Table of density of states near the Fermi level and work function for films that contain zirconium

The 9 films that contain zirconium in the table come with their density of states near the Fermi level and work function. These are r2SCAN results from GPAW. Structure relaxation was done separately, with PBEsol.

```
crystal,crystal structure,film,DOS within 0.2 eV of the Fermi level (states/eV per atom),work function (eV)
ZrCuSiAs(100),P4/nmm,3.6 Å,0.6,4.77
ZrVWC2(11-20),R3m,6.2 Å,0.7,3.52
ZrHf2WC4(010),C2/m,8.0 Å,0.3,3.36
ZrTiSi2(100),–,"7 Å, Zr at the surface",0.5,3.49
ZrB12(001),Fm-3m,3.7 Å,0.4,6.06
Zr2Ag(001),I4/mmm,11.9 Å,1.2,3.78
Zr3Hf(11-20),P-6m2,6.4 Å,1.3,3.24
ZrRu(110),–,"11 Å, Ru at the surface",0.6,4.22
Zr3Ga2(100),P4/mbm,10.9 Å,1.2,3.74
```

Of all entries, ZrB12(001) has the largest work function, 6.06 eV. Zr3Hf(11-20) has the smallest one, 3.24 eV. Knowing the density of states near the Fermi level tells little about the work function here.